## Silicon vacancies: calculated outward shift of the neighbours, maximum shift of a host atom and defect formation energy

Below are 13 silicon vacancies. For each one, Quantum ESPRESSO calculations at the PBE level give the outward shift of the neighbours, maximum shift of a host atom and defect formation energy shown.

| crystal | crystal structure | defect | mean outward shift of neighbours (Å) | max. shift of a host atom (Å) | defect formation energy (eV) |
|---|---|---|---|---|---|
| Al2Si | CdI2 type | Si vacancy, cell of 26 atoms | -0.126 | 0.307 | 0.02 |
| TiPtSi | I-4m2 | Si vacancy, −0.8% biaxial strain in the (001) plane, cell of 23 atoms | 0.062 | 0.062 | 3.76 |
| TiWSi4 | F222 | Si vacancy (next to 5 Si, 3 Ti and 2 W), cell of 35 atoms | -0.044 | 0.153 | 1.42 |
| Si3Ge5 | P-43m | Si vacancy, cell of 31 atoms | -0.248 | 0.347 | 2.63 |
| HfNiSi | I-4m2 | Si vacancy, −0.75% biaxial strain in the (001) plane, cell of 23 atoms | 0.086 | 0.087 | 4.19 |
| Si3GeO8 | Cmmm | Si vacancy (site 1 of 2), cell of 23 atoms | 0.126 | 0.173 | 13.52 |
| Si7Ge2Sn | R3m | Si vacancy (site 7 of 7), cell of 29 atoms | -0.288 | 0.468 | 2.45 |
| SiC | P3m1 | Si vacancy (site 2 of 5), cell of 39 atoms | 0.256 | 0.313 | 6.77 |
| LuSi2 | P6/mmm | Si vacancy, cell of 35 atoms | -0.748 | 0.748 | -0.78 |
| CoSi | P2_13 | Si vacancy, cell of 31 atoms | -0.018 | 0.087 | 1.38 |
| SiGe | Pmma | Si vacancy, cell of 31 atoms | -0.177 | 0.293 | 3.11 |
| V3Si | Pm-3n | Si vacancy, cell of 31 atoms | 0.035 | 0.040 | 4.91 |
| Si14GeSn | Amm2 | Si vacancy (site 1 of 7), cell of 31 atoms | -0.350 | 1.255 | 2.48 |

Of all entries, the Si vacancy in Si14GeSn shows the largest maximum shift of a host atom (1.255 Å) and the Si vacancy in V3Si the smallest (0.040 Å). The outward shift of the neighbours and the maximum shift of a host atom mostly move in opposite directions: where the outward shift of the neighbours is larger, the maximum shift of a host atom is usually smaller. Compare the Si vacancy in SiC and the Si vacancy in CoSi: the outward shift of the neighbours is 0.256 Å for the Si vacancy in SiC and -0.018 Å for the Si vacancy in CoSi, while the maximum shift of a host atom is 0.313 Å and 0.087 Å. So the Si vacancy in SiC has the larger outward shift of the neighbours but a larger maximum shift of a host atom. The defect energies assume neutral defects and atoms exchanged with the pure elements.